This table gathers net spin moment per atom, degree of spin polarisation near the Fermi level and formation energy for 6 crystals of space group Amm2. All of them came from PBE calculations run in VASP.

<table>
<tr><th>crystal</th><th>net moment per atom (μB)</th><th>degree of spin polarisation (%)</th><th>formation energy (eV/atom)</th></tr>
<tr><td>BaCaRu2O6</td><td>0.374</td><td>5</td><td>-1.7457</td></tr>
<tr><td>KScRu2O6</td><td>0.162</td><td>18</td><td>-1.5395</td></tr>
<tr><td>Zr3CoPd2Ge3</td><td>0.042</td><td>16</td><td>-0.7947</td></tr>
<tr><td>ZrCo2SnH6</td><td>0.045</td><td>4</td><td>-0.0491</td></tr>
<tr><td>Co9Cu</td><td>1.446</td><td>61</td><td>0.0368</td></tr>
<tr><td>Ga2FeAg</td><td>0.568</td><td>54</td><td>0.0971</td></tr>
</table>

The degree of spin polarisation near the Fermi level and the net spin moment per atom tended to go up together in this table. The tendency did not hold for KScRu2O6 and BaCaRu2O6. Although KScRu2O6 had the higher degree of spin polarisation near the Fermi level, 18 % against 5 %, its net spin moment per atom was smaller (0.162 μB against 0.374 μB).

It should be kept in mind that such calculations could not settle whether all of these crystals were makeable, as some existed only on paper.